For 13 point defects in crystals that contain oxygen, the maximum atomic spin moment and maximum gap near the Fermi level were calculated with PBE, using GPAW. The results are given in the table below.

| crystal | crystal structure | defect | max. spin moment of an atom (μB) | max. gap near the Fermi level (eV) |
|---|---|---|---|---|
| Na3BrO | Pm-3m | Te-doped, cell of 40 atoms | 0.11 | 1.9 |
| LiIO3 | P6_3 | Ti-doped, cell of 30 atoms | 0.17 | 2.9 |
| GeO2 | rutile | As-doped, cell of 24 atoms | 0.27 | 0.6 |
| Al2O3 | R-3 | 6.25% Ge | 0.29 | 3.2 |
| MgZn3O4 | P3m1 | Ag-doped, cell of 32 atoms | 0.30 | 0.8 |
| Al2SiO5 | P-1 | Al vacancy (site 3 of 4), cell of 31 atoms | 0.31 | 4.9 |
| Y2TaNbO8 | P2 | Ta interstitial, cell of 25 atoms | 0.36 | 2.3 |
| MgAlInO4 | R3m | In vacancy, cell of 27 atoms | 0.37 | 2.5 |
| GeSnO4 | Cmmm | Sn vacancy, cell of 23 atoms | 0.47 | 0.6 |
| ZrHf3O8 | Pmm2 | Nb-doped, cell of 24 atoms | 0.72 | 3.3 |
| Hf2TiVO8 | Pm | O vacancy (site 6 of 8), cell of 23 atoms | 1.15 | 2.1 |
| La2CrAlO6 | R-3 | La-on-Al antisite, cell of 40 atoms | 2.56 | 1.5 |
| MgZnCdO3 | P3m1 | Mn-doped, cell of 24 atoms | 4.25 | 0.7 |

In this set of crystals, the maximum gap near the Fermi level does not follow the maximum atomic spin moment in any recognizable way. For the 4 crystals that contain aluminium, the maximum gap near the Fermi level averages 3.0 eV. The other crystals average 1.7 eV.